I calculated the band gaps of 7 crystals with the zinc-blende structure that contain nitrogen with PBEsol, using Elk 10.4.9, and the table lists the results. The structures used here had been relaxed beforehand with PBE, not with the method of the calculations themselves. The column of mean atomic mass needs no calculation, since the formula fixes it.

| crystal | mean atomic mass (u) | band gap (eV) |
|---|---|---|
| HfN | 96 | 0.0 |
| InN | 64 | 0.0 |
| TcN | 56 | 0.0 |
| YN | 51 | 2.0 |
| GaN | 42 | 1.5 |
| ScN | 29 | 2.4 |
| AlN | 20 | 3.2 |

I see a general tendency for the mean atomic mass to be lower in crystals whose band gap is larger. The tendency does not hold for YN and GaN: with 2.0 eV the band gap of YN is larger than the 1.5 eV of GaN, while the mean atomic mass of YN, 51 u, is higher than that of GaN, 42 u. In the series AlN 3.2 eV, GaN 1.5 eV, InN 0.0 eV a single element is replaced by the next one down its group each time, and each replacement lowers the band gap.